Band gaps for crystals of space group R3m that contain sulfur

For 9 crystals of space group R3m that contain sulfur, band gaps were calculated with PBEsol, using SIESTA. All geometries come from an earlier relaxation with r2SCAN. Unlike the other columns, mean atomic mass needs no calculation beyond the formula. These results say nothing about whether every listed crystal can be made, and some have never existed outside of paper.

```
crystal	mean atomic mass (u)	band gap (eV)
CdHgTeS	118	0.000
HfSn3Se4S4	82	0.179
Cd5SeS4	77	0.797
ZnCd4Se2S3	77	0.625
Zn7Se3S4	59	1.604
Sc4ZnAs4S	58	1.233
CuGePS	50	0.000
MgZn4SeS4	49	1.798
NiS	45	0.000
```

Between the band gap and the mean atomic mass of these crystals no clear connection appears. Among the 4 crystals that contain zinc, the mean band gap is 1.315 eV. Among the others it is 0.195 eV.